**Crystals of space group P3m1 that contain selenium and their volume per atom and lattice parameter c**

For 6 crystals of space group P3m1 that contain selenium, we calculated the volume per atom and lattice parameter c with BEEF-vdW, running VASP. Here is what came out.

```
crystal      volume per atom (Å³)   c (Å)
WMo2Te4Se2                  25.96  22.255
NbMo2Te4Se2                 26.40  21.919
TaMo2Te4Se2                 26.46  22.020
ZnCd5Se6                    29.46  21.461
Zn2Cd2Te3Se                 32.11  14.835
Cd2Pb2Te3Se                 41.19  16.960
```

The lattice parameter c ranges from 14.835 Å for Zn2Cd2Te3Se up to 22.255 Å for WMo2Te4Se2. As a rough rule here, the larger the lattice parameter c, the smaller the volume per atom. TaMo2Te4Se2 and NbMo2Te4Se2 go against this. The lattice parameter c of TaMo2Te4Se2 is larger (22.020 Å versus 21.919 Å), but its volume per atom, 26.46 Å³, is larger than the 26.40 Å³ of NbMo2Te4Se2. For the 3 crystals that contain molybdenum, the lattice parameter c comes to 22.065 Å on average, against 17.752 Å for the remaining ones.